Calculated band gap and formation energy of crystals that contain lanthanum

The table lists 10 crystals that contain lanthanum. For each, it gives the band gap and formation energy. The values were calculated with r2SCAN+D4 in the unnamed code.

```
crystal    structure  band gap (eV)  formation energy (eV/atom)
La2AlInO6        R-3           4.98                     -3.2233
LaAlO3          R-3c           4.40                     -3.6821
LaInO3          R-3c           3.67                     -2.8151
LaCuO2          R-3m           2.74                     -2.5125
LaBiTeO2        I4mm           1.21                     -2.1555
LaH2        fluorite           0.00                     -0.7974
LaN2          I4/mmm           0.00                     -1.0573
LaSb       rock salt           0.00                     -1.5342
LaInO         P4/nmm           0.00                     -2.3100
LaO2          I4/mmm           0.00                     -2.6654
```

The 7 crystals that contain oxygen had a mean band gap of 2.43 eV. The others averaged 0.00 eV. Formation energy and band gap tended to move in opposite directions. A higher formation energy usually came with a smaller band gap. The tendency failed for LaBiTeO2 and LaO2. LaBiTeO2 had a higher formation energy (-2.1555 eV/atom against -2.6654 eV/atom). But its band gap of 1.21 eV was larger than the 0.00 eV of LaO2.